**Table of effective electron mass and band gap for crystals that contain sulfur**

This table reports calculated effective electron mass and band gap for 9 crystals that contain sulfur. The calculations were made with PBEsol in GPAW 26.7.0. The column of mean atomic masses is derived from the formulas alone.

```
crystal,mean atomic mass (u),electron mass (mₑ),band gap (eV)
Cu3TeS3Cl (R3m),56,0.58,0.7
Zn6Be2TeSeS6 (Pm),51,0.18,1.0
Zn2CdSeS2 (Imm2),64,0.12,1.2
Li4Sc2BiSbS8 (P-1),44,0.83,1.1
Sc2PbS4 (Pnma),61,0.65,1.5
Y2TlCuS4 (Cmcm),72,0.58,0.7
MgCd4Hg3Se4S4 (P3m1),95,0.05,0.3
Ge2SeS3 (P1),53,1.02,1.9
Zn8Te4SeS3 (I-4m2),76,0.11,0.9
```

The effective electron mass is largest for Ge2SeS3 and smallest for MgCd4Hg3Se4S4, with values of 1.02 mₑ and 0.05 mₑ. The table shows a general trend of lower mean atomic masses in crystals with larger effective electron masses.

Compared with Zn6Be2TeSeS6, Sc2PbS4 has a larger effective electron mass, 0.65 mₑ against 0.18 mₑ. Its mean atomic mass, however, is higher: 61 u for Sc2PbS4 and 51 u for Zn6Be2TeSeS6. The mean effective electron mass is 0.14 mₑ for the 3 crystals that contain zinc and 0.62 mₑ for the others.